Exercise: comparing gap between filled and empty levels, distance to the site's neighbours and change in volume per atom across indium-doped crystals that contain arsenic

The following table collects the gap between filled and empty levels, distance to the site's neighbours and change in volume per atom for 11 indium-doped crystals that contain arsenic. Every entry comes from a calculation with r2SCAN in VASP.

```
crystal	crystal structure	defect	gap between filled and empty levels (eV)	mean distance to neighbours (Å)	change in volume (%)
CdAs2	I4_122	In-doped, cell of 24 atoms	0.000	2.78	1.23
Al4GaSb2As3	Imm2	In-doped, cell of 30 atoms	1.141	2.68	1.35
KHgAs	P6_3/mmc	In-doped, cell of 24 atoms	0.000	2.64	1.08
MgGeAs2	I-42d	In-doped, cell of 32 atoms	0.000	2.62	1.50
AlAs	zinc blende	In-doped, cell of 32 atoms	1.805	2.61	1.33
Al2GaAs3	Imm2	In-doped, cell of 30 atoms	1.786	2.61	1.42
GaAlAs2	Cm	In-doped, cell of 32 atoms	1.624	2.61	1.40
Al3Ga2As5	R3m	In-doped, cell of 30 atoms	1.438	2.60	1.49
MgSnAsP	I2_12_12_1	In-doped, cell of 32 atoms	0.000	2.60	0.06
ZnBeSi2As4	I-4	In-doped, cell of 32 atoms	0.000	2.58	1.47
Ga6As5P	P3m1	In-doped, cell of 36 atoms	1.054	2.57	1.21
```

Among the crystals, 5 contain aluminium. Their gap between filled and empty levels averages 1.559 eV, and that of the other crystals averages 0.176 eV. There is no obvious tendency linking gap between filled and empty levels and change in volume per atom among these crystals.